## Single layers that contain nitrogen: calculated mean nearest-neighbour distance and in-plane Young's modulus

For 7 single layers that contain nitrogen, the table gives the mean nearest-neighbour distance and in-plane Young's modulus. These values come from calculations with GFN1-xTB, carried out in tblite 0.8.0.

| crystal | mean nearest-neighbour distance (Å) | in-plane Young's modulus (N/m) |
|---|---|---|
| B3P2N | 1.599 | 157.4 |
| B4PN3 | 1.518 | 195.8 |
| B6PN5 | 1.482 | 219.3 |
| GaN | 1.921 | 59.5 |
| B3PN2 | 1.539 | 198.7 |
| B4P3N | 1.664 | 143.1 |
| B6P5N | 1.722 | 137.2 |

No crystal in the table exceeds B6PN5 in in-plane Young's modulus, which reaches 219.3 N/m there, and none falls below GaN, at 59.5 N/m. As a rule, though not a strict one, the crystals with a higher in-plane Young's modulus are those with a smaller mean nearest-neighbour distance. B3PN2 does not fit this tendency: its in-plane Young's modulus is higher than that of B4PN3 (198.7 N/m against 195.8 N/m), yet its mean nearest-neighbour distance is larger (1.539 Å against 1.518 Å).